The table below gives maximum atomic spin moment and maximum gap near the Fermi level for 16 point defects in crystals that contain oxygen, calculated with LDA using SIESTA. The structures used here are not relaxed with the same method. They were relaxed earlier with PBE.

| crystal | crystal structure | defect | max. spin moment of an atom (μB) | max. gap near the Fermi level (eV) |
|---|---|---|---|---|
| Mg2TiO4 | spinel | Mg vacancy, cell of 27 atoms | 0.308 | 4.1 |
| Sc2O3 | C2/m | N-doped, cell of 30 atoms | 0.696 | 2.3 |
| BaZrO3 | I4/mcm | Zr vacancy, cell of 29 atoms | 0.482 | 2.8 |
| MgGeO3 | C2/c | 25% Li | 0.382 | 2.3 |
| TiWBi2O8 | C2 | Bi vacancy (site 1 of 2), cell of 23 atoms | 0.496 | 1.9 |
| Li6MoGeO8 | P2 | Mo-on-Li antisite (site 5 of 6), cell of 32 atoms | 0.634 | 0.6 |
| AlInO3 | R3c | Al vacancy, cell of 39 atoms | 0.342 | 2.2 |
| ScHO2 | Pnma | H vacancy, cell of 31 atoms | 0.552 | 4.1 |
| Al3GaO6 | Cm | Ge-doped, cell of 40 atoms | 0.300 | 2.4 |
| NbBO4 | I4_1/amd | Nb vacancy, cell of 35 atoms | 0.585 | 1.8 |
| ZrO2 | rutile | Zr vacancy, cell of 23 atoms | 0.692 | 3.1 |
| YTaO4 | P2/c | 6.25% N | 0.637 | 2.8 |
| Al2GaInO6 | Cm | Al vacancy (6-fold site), cell of 29 atoms | 0.642 | 2.4 |
| MgZnO2 | Cm | 5.56% N | 0.715 | 1.3 |
| AlGaO3 | Cm | 5.56% N | 0.705 | 2.0 |
| Mg2ZnCdO4 | Cm | Zn vacancy (site 1 of 2), cell of 31 atoms | 0.512 | 1.0 |

Within this set, there is no clear link between maximum gap near the Fermi level and maximum atomic spin moment.